# Survey of crystals of space group Pm-3m: electronic permittivity and volume per atom

For 9 crystals of space group Pm-3m, the electronic permittivity and volume per atom were calculated with PBEsol, using Quantum ESPRESSO. The table collects the results. The mean atomic mass in the table follows from the formula alone and needs no calculation.

| crystal | electronic relative permittivity | volume per atom (Å³) | mean atomic mass (u) |
|---|---|---|---|
| CsRb3I4 | 2.871 | 50.533 | 112.11 |
| Sr4Te3S | 5.957 | 33.912 | 95.67 |
| Cs4Cl3F | 2.451 | 38.196 | 82.12 |
| Rb4Cl3F | 2.311 | 32.598 | 58.40 |
| K4ICl3 | 2.522 | 33.928 | 48.71 |
| K4Cl3F | 2.289 | 27.967 | 35.22 |
| Na4IF3 | 2.276 | 19.907 | 34.48 |
| YAl3N4 | 6.924 | 10.320 | 28.23 |
| Ca3MgF8 | 2.296 | 12.461 | 24.71 |

There is a tendency for the mean atomic mass to be higher in crystals whose volume per atom is larger. The tendency does not hold for Cs4Cl3F and Sr4Te3S. The volume per atom of Cs4Cl3F is larger (38.196 Å³ against 33.912 Å³), but its mean atomic mass is lower (82.12 u against 95.67 u). The volume per atom grows step by step along K4Cl3F 27.967 Å³, Rb4Cl3F 32.598 Å³, Cs4Cl3F 38.196 Å³, where a single element moves down its group.